Here I report calculated maximum zone-centre phonon frequency without LO shift, density, Young's modulus and minimum optical phonon frequency for 11 crystals of three elements. All values come from PET-OMat-S calculations carried out in UPET 0.3.1.

| crystal | structure | max. phonon at Γ, no LO shift (cm⁻¹) | density (g/cm³) | Young's modulus (GPa) | min. optical phonon at Γ (cm⁻¹) |
|---|---|---|---|---|---|
| TiNbH4 | R-3m | 1326.59 | 5.258 | 106.27 | 162 |
| TaSbO5 | Pm | 856.62 | 6.426 | 176.02 | 59 |
| Ta5SiB2 | I4/mcm | 577.45 | 14.026 | 421.89 | 126 |
| NiPt3Si4 | P2_1/m | 411.41 | 10.798 | 167.31 | 16 |
| Ta3VSi4 | Pmmm | 401.37 | 9.565 | 156.80 | −84 |
| Ga4InP5 | R3m | 371.97 | 4.150 | 108.70 | 47 |
| Al3PtRu2 | Cmmm | 339.53 | 9.614 | 269.12 | 106 |
| SrLi2Ga2 | I4/mmm | 329.94 | 3.571 | 35.96 | 56 |
| In6AsP5 | Pmm2 | 319.66 | 4.717 | 77.27 | 45 |
| Zr2NiPt | Amm2 | 186.10 | 9.983 | 117.45 | 115 |
| In2SbAs | P-4m2 | 185.41 | 5.357 | 54.26 | 44 |

- In terms of Young's modulus, Ta5SiB2 (421.89 GPa) and SrLi2Ga2 (35.96 GPa) mark the two ends of the set.
- A higher density mostly goes along with a higher Young's modulus in this set.
- An exception: Zr2NiPt has a higher density than TaSbO5 (9.983 g/cm³ against 6.426 g/cm³), yet its Young's modulus of 117.45 GPa is lower than the 176.02 GPa of TaSbO5.
- In2SbAs and Ga4InP5 form a further counterexample. Here In2SbAs has the higher density, 5.357 g/cm³ compared with 4.150 g/cm³ for Ga4InP5, whereas its Young's modulus, 54.26 GPa, is lower than the 108.70 GPa found for Ga4InP5.
- Averaged over the 3 crystals that contain tantalum, the Young's modulus is 251.57 GPa. The remaining crystals average 117.04 GPa.

Negative entries in the table denote imaginary phonon frequencies, and where I find one, the structure is not stable in this form.